Outward shift of the neighbours, defect formation energy and maximum shift of a host atom across nitrogen vacancies in crystals that contain nitrogen

The table lists outward shift of the neighbours, defect formation energy and maximum shift of a host atom for 12 nitrogen vacancies in crystals that contain nitrogen, all computed with PET-OMat-S in UPET 0.3.1.

```
crystal	crystal structure	defect	mean outward shift of neighbours (Å)	defect formation energy (eV)	max. shift of a host atom (Å)
Al7GaN8	Pm	N vacancy (site 1 of 8), cell of 31 atoms	-0.002	4.7	0.02
ZrHfN2	P4/mmm	N vacancy (next to 4 Hf and 2 Zr), −0.8% biaxial strain in the (001) plane, cell of 31 atoms	0.021	3.4	0.02
Al3Ga2InN6	Cm	N vacancy (site 1 of 6), cell of 23 atoms	-0.039	3.2	0.08
Hf2Ti5N7	C2/m	N vacancy (site 4 of 4), cell of 27 atoms	0.076	3.1	0.10
Si3Ge3N8	Pm	N vacancy (site 1 of 8), cell of 27 atoms	-0.052	3.1	0.23
Ga4PN3	P3m1	N vacancy (site 2 of 3), cell of 31 atoms	-0.018	3.0	0.11
YSc2InN4	P2/m	N vacancy (next to 2 In, 3 Sc and 1 Y), cell of 31 atoms	0.037	2.1	0.15
Sc2AlInN4	Pmm2	N vacancy (site 1 of 4), cell of 31 atoms	-0.012	2.0	0.69
TaNbCN	R3m	N vacancy, cell of 27 atoms	-0.023	1.4	0.06
YIn3N4	Pm-3m	N vacancy (next to 4 In and 2 Y), cell of 31 atoms	0.018	1.2	0.07
Fe8CN	Fm-3m	N vacancy, cell of 39 atoms	-0.053	1.1	0.05
Nb2N	P-31m	N vacancy (site 1 of 2), cell of 26 atoms	0.017	0.5	0.02
```

The outward shift of the neighbours ranges from -0.053 Å for the N vacancy in Fe8CN to 0.076 Å for the N vacancy in Hf2Ti5N7. Sorting by the outward shift of the neighbours does not sort the defect formation energy in any clear way.

All defects are in the neutral state, with energies referenced to the pure elements as the source and sink of atoms.